I calculated the minimum optical phonon frequency and band gap of 6 crystals that contain cadmium with PBE in VASP. The results are in the table. The mean atomic mass in the table is not a calculated result. It follows from the formula.

| crystal | structure | min. optical phonon at Γ (cm⁻¹) | band gap (eV) | mean atomic mass (u) |
|---|---|---|---|---|
| Mg3CdF8 | Pm-3m | −172.56 | 4.57 | 28.1 |
| ZnCdTeSe | Pmm2 | 45.60 | 0.46 | 96.1 |
| Mg2CdSe3 | P-3m1 | 59.94 | 0.86 | 66.3 |
| Ti2CdPb | Pmmm | 65.84 | 0.00 | 103.8 |
| Ca2CdPd | Amm2 | 71.48 | 0.00 | 74.7 |
| SrCdF4 | R-3m | 80.14 | 3.98 | 46.0 |

There is a tendency for the mean atomic mass to be lower in crystals whose band gap is larger. Not every pair follows the tendency. ZnCdTeSe has a larger band gap than Ca2CdPd (0.46 eV against 0.00 eV), yet its mean atomic mass of 96.1 u is higher than the 74.7 u of Ca2CdPd. Read any negative phonon frequency in the table as imaginary. An imaginary frequency means the structure is not stable in this form.